Outward shift of the neighbours and maximum shift of a host atom across point defects in crystals that contain lead

The following table covers 11 point defects in crystals that contain lead and gives their outward shift of the neighbours and maximum shift of a host atom as calculated with PBE in GPAW.

| crystal | crystal structure | defect | mean outward shift of neighbours (Å) | max. shift of a host atom (Å) |
|---|---|---|---|---|
| SiGePbC | R3m | Si vacancy, cell of 27 atoms | -2.36 | 2.4 |
| PbCO4 | I4_1md | O vacancy (1-fold site), cell of 23 atoms | -0.62 | 0.7 |
| SiGe2Pb3 | P3m1 | Ge-on-Pb antisite (next to 1 Ge and 3 Si), cell of 24 atoms | -0.19 | 0.2 |
| LiPb | CsCl type | Li vacancy, cell of 31 atoms | -0.09 | 0.1 |
| CaPbB4C4 | I422 | Pb-on-Ca antisite, cell of 40 atoms | 0.05 | 0.1 |
| PbS | rock salt | Pb-on-S antisite, cell of 32 atoms | 0.13 | 0.1 |
| ZrTiPb2O6 | Amm2 | O vacancy (next to 2 Ti), cell of 29 atoms | 0.16 | 0.3 |
| GePb | zinc blende | Pb-on-Ge antisite, cell of 32 atoms | 0.18 | 0.2 |
| Mg2SnPb3S6 | P3m1 | Mg vacancy (site 1 of 2), cell of 35 atoms | 0.21 | 0.4 |
| Ti2SnPb3O9 | Pm | Pb vacancy (site 3 of 3), cell of 29 atoms | 0.22 | 0.6 |
| CsTlPb2F6 | R3 | Pb vacancy (site 2 of 2), cell of 29 atoms | 0.34 | 1.8 |

The Pb vacancy in CsTlPb2F6 has the largest outward shift of the neighbours in the table, at 0.34 Å, and the Si vacancy in SiGePbC the smallest, at -2.36 Å. The outward shift of the neighbours gives no useful indication of the maximum shift of a host atom here. Crystals that contain carbon, 3 in all, average -0.98 Å in outward shift of the neighbours, against 0.12 Å for the remainder.